### Table of birefringence, elastic constant C11 and formation energy for crystals of four elements

Calculations with PBE in VASP gave the birefringence, elastic constant C11 and formation energy shown below for 17 crystals of four elements.

```
crystal              birefringence, extraordinary less ordinary index  C11 (GPa)  formation energy (eV/atom)
SrLi3GaTe4 (P-43m)                                              0.000      44.05                      -0.739
CsRbCl2O6 (R3m)                                                -0.116      27.54                      -0.756
Zr4Co4Sb3As (P-43m)                                             0.000     266.09                      -0.772
Zn6BeCdS8 (P-42m)                                              -0.004      96.25                      -0.797
CsKSnCl6 (F-43m)                                                0.000      15.10                      -1.514
CsRbZrCl6 (F-43m)                                               0.000      13.90                      -2.025
Li2TaSbO6 (P4/m)                                                0.008     244.98                      -2.088
Ti2SnPbO6 (R-3)                                                -0.273     188.09                      -2.160
Ca2ZrPbO6 (P4/mmm)                                             -0.029     221.33                      -2.309
Ba2HfPbO6 (Fm-3m)                                               0.000     241.40                      -2.555
ScAl2BiO6 (R3)                                                 -0.024     325.66                      -2.620
Ba2TiSnO6 (Fm-3m)                                               0.000     262.20                      -2.636
YNbSi2O8 (I-4m2)                                                0.096     351.91                      -2.904
LiLaTi2O6 (P4/mmm)                                             -0.032     321.40                      -3.027
BaSrTi2O6 (Fm-3m)                                               0.000     294.77                      -3.136
KLaZr2O6 (P4/mmm)                                              -0.025     286.58                      -3.214
NaLaHf2O6 (P4/mmm)                                             -0.045     323.80                      -3.271
```

The extremes of elastic constant C11 are 351.91 GPa for YNbSi2O8 and 13.90 GPa for CsRbZrCl6. As a rule, the elastic constant C11 is lower for the crystals whose formation energy is higher. One exception is Zr4Co4Sb3As against Ti2SnPbO6: Zr4Co4Sb3As has the higher formation energy (-0.772 eV/atom against -2.160 eV/atom), yet its elastic constant C11 is higher (266.09 GPa against 188.09 GPa). Mean elastic constant C11: 18.85 GPa for the 3 crystals that contain chlorine, 247.75 GPa for the rest.

These calculations do not show whether all of these crystals can be made. Some exist only on paper.